**Density of states near the Fermi level and work function of films that contain silicon from calculation**

For 10 films that contain silicon, we calculated the density of states near the Fermi level and work function with rev-vdW-DF2, using CP2K 2026.2. The results are given below. Prior to these calculations, the structures were relaxed with PBEsol.

\begin{tabular}{lrrrr}
\hline
crystal & crystal structure & film & DOS within 0.2 eV of the Fermi level (states/eV per atom) & work function (eV) \\
\hline
Si2GeSnC2(100) & Imm2 & 9.3 Å & 0.2 & 4.5 \\
NiPdSi4(11-20) & R-3m & 7.9 Å & 0.3 & 4.8 \\
WSiGe(110) & I4mm & 11.5 Å & 0.6 & 4.6 \\
TiSiGe(010) & Fdd2 & 10.8 Å & 0.7 & 4.2 \\
LiAlSi(001) & P4/nmm & 19.9 Å & 0.2 & 3.4 \\
WSi2(001) & I4/mmm & 11.7 Å & 0.5 & 4.6 \\
LaRhSi3(100) & I4mm & 4.2 Å & 0.7 & 4.3 \\
NiSi2(111) & fluorite & 9.3 Å & 0.3 & 4.7 \\
PdSi(010) & Pnma & 5.2 Å & 0.4 & 4.7 \\
Ta2NbSi6(001) & C222 & 19.7 Å & 0.6 & 4.5 \\
\hline
\end{tabular}

The density of states near the Fermi level and the work function show no clear relation in this set.